Here you will find calculated values of the maximum shift of a host atom and defect formation energy for 18 point defects in crystals that contain silicon. The calculations were done with PBEsol in VASP.

```
crystal     crystal structure                                                                                     defect  max. shift of a host atom (Å)  defect formation energy (eV)
ZrPtSi2                Pmc2_1                                                        Pt-on-Zr antisite, cell of 32 atoms                            0.9                         0.151
SiGeO4                P-42_1m                                        O vacancy (next to 2 Ge and 1 Si), cell of 23 atoms                            0.6                         4.837
MgSi2B2                  Pnnm                                                        Si-on-Mg antisite, cell of 30 atoms                            0.5                         0.674
TaSi2                  P6_422                                                           C interstitial, cell of 28 atoms                            0.3                         3.546
Si3Ge3N8                   R3                                                               Si vacancy, cell of 27 atoms                            0.3                        10.378
HfTiSi4                  Amm2                                                 Si vacancy (site 2 of 4), cell of 29 atoms                            0.3                         1.030
CaNi4Si2Pb              P-6m2                                                        Si-on-Pb antisite, cell of 32 atoms                            0.2                        -0.360
OsSi                       R3  Si-on-Os antisite (13-fold site), +1% biaxial strain in the (111) plane, cell of 32 atoms                            0.2                         1.376
SiO2                 P4_2/mnm                                                           H interstitial, cell of 25 atoms                            0.2                         5.567
MoSi3C4                  P3m1                                                          Cu interstitial, cell of 33 atoms                            0.2                         2.431
Li15Si4                 I-43d                                                Li vacancy (12-fold site), cell of 37 atoms                            0.2                         1.605
Si2GeSnO8                  C2                                                        Ge-on-Si antisite, cell of 24 atoms                            0.1                         3.484
Ni3Si              Cu3Au type                                                        Si-on-Ni antisite, cell of 32 atoms                            0.1                        -0.687
Ge2SiN4                    Cc                                                           H interstitial, cell of 29 atoms                            0.1                         2.024
WMo2Si6                  C222                                                               Mo vacancy, cell of 35 atoms                            0.1                         3.064
Si5PbC6                    Cm                                                  C vacancy (site 5 of 6), cell of 23 atoms                            0.1                         3.918
Hf3Si2                 P4/mbm                                                 Hf vacancy (6-fold site), cell of 29 atoms                            0.1                         4.095
WSiGe                    I4mm                                                         Ge-on-W antisite, cell of 27 atoms                            0.1                         3.966
```

The defect formation energy ranges from -0.687 eV for the Si-on-Ni antisite in Ni3Si to 10.378 eV for the Si vacancy in Si3Ge3N8. In this table, the maximum shift of a host atom and the defect formation energy show no clear relation to each other. Among the crystals, 5 contain germanium. Their mean defect formation energy is 4.938 eV, compared with 2.032 eV for the others.

For all defects, the charge is zero and the energy is based on exchanging atoms with the pure elements.